Formation energy and mean nearest-neighbour distance for a set of crystals that contain silver

The formation energy and mean nearest-neighbour distance of 13 crystals that contain silver were computed with SevenNet-l3i5 in SevenNet. The table collects the results.

\begin{tabular}{lrrr}
\hline
crystal & structure & formation energy (eV/atom) & mean nearest-neighbour distance (Å) \\
\hline
Ag6AsPO8 & P23 & -0.8475 & 1.93 \\
GaInAg2O4 & P2/m & -1.1225 & 2.08 \\
AgBiO3 & R-3 & -0.5864 & 2.21 \\
InAgS2 & Aem2 & -0.4023 & 2.48 \\
Ag3AsSe3 & R3c & -0.0990 & 2.52 \\
Mg3Ag2P2S & P4/mmm & -0.5158 & 2.62 \\
AlNi2Cu3AgSn & Pmm2 & -0.1249 & 2.63 \\
NiCu2Ag3Sb2 & R3m & 0.0785 & 2.72 \\
Al2Cd4AgIr & R3m & -0.0905 & 2.72 \\
AgPt & R-3m & -0.0485 & 2.83 \\
MgAg & R-3m & -0.1217 & 2.89 \\
Ag3Pb & Fm-3m & 0.0823 & 3.00 \\
K2AgSb & Cmcm & -0.4337 & 3.17 \\
\hline
\end{tabular}

The formation energy and the mean nearest-neighbour distance tend to rise together. The tendency does not hold for NiCu2Ag3Sb2 and K2AgSb. Although the formation energy of NiCu2Ag3Sb2 is higher (0.0785 eV/atom against -0.4337 eV/atom), its mean nearest-neighbour distance is smaller (2.72 Å against 3.17 Å). The formation energy ranges from -1.1225 eV/atom for GaInAg2O4 to 0.0823 eV/atom for Ag3Pb. The 3 crystals that contain oxygen have a mean formation energy of -0.8521 eV/atom. The others have a mean of -0.1676 eV/atom.